**Oxygen vacancies: outward shift of the neighbours and gap between filled and empty levels**

The table lists outward shift of the neighbours and gap between filled and empty levels for 14 oxygen vacancies. We compute every value with PBE, running VASP 6.6.1.

| crystal | crystal structure | defect | mean outward shift of neighbours (Å) | gap between filled and empty levels (eV) |
|---|---|---|---|---|
| BaZrO3 | P4/mmm | O vacancy (site 2 of 2), +1.5% biaxial strain in the (001) plane, cell of 29 atoms | 0.035 | 0.1 |
| MgV2O6 | C2/m | O vacancy (5-fold site), cell of 26 atoms | -0.063 | 0.2 |
| Mg3Zn2CdO6 | P3m1 | O vacancy (site 6 of 6), cell of 35 atoms | -0.112 | 0.4 |
| CuAuO | Cmme | O vacancy, cell of 23 atoms | -0.356 | 0.6 |
| NaLiTaNbO6 | C2 | O vacancy (site 2 of 3), cell of 29 atoms | 0.045 | 1.0 |
| Mg5CdO6 | C2/m | O vacancy (next to 6 Mg), cell of 35 atoms | 0.034 | 1.0 |
| ZrO2 | P2_1/c | O vacancy (4-fold site), cell of 23 atoms | 0.004 | 1.0 |
| GeO2 | P4_2/mnm | O vacancy, −2% biaxial strain in the (001) plane, cell of 23 atoms | -0.058 | 1.2 |
| Y2O3 | R-3c | O vacancy, cell of 29 atoms | 0.056 | 1.3 |
| MgZnO2 | P3m1 | O vacancy (next to 4 Zn), cell of 31 atoms | -0.169 | 1.9 |
| Li2O | antifluorite | O vacancy, cell of 23 atoms | 0.066 | 2.0 |
| Bi2Se3O10 | C2/c | O vacancy (site 2 of 5), cell of 29 atoms | -0.261 | 3.2 |
| Mg2SiGeO6 | Cm | O vacancy (next to 1 Ge and 2 Mg), cell of 29 atoms | 0.012 | 3.4 |
| HfSiO4 | I-4m2 | O vacancy, +1% biaxial strain in the (001) plane, cell of 23 atoms | -0.321 | 3.6 |

Sorting by outward shift of the neighbours doesn't sort the crystals by gap between filled and empty levels in any clear way. Of all these crystals, the O vacancy in CuAuO shows the smallest outward shift of the neighbours at -0.356 Å, while the O vacancy in Li2O reaches 0.066 Å, the largest outward shift of the neighbours here.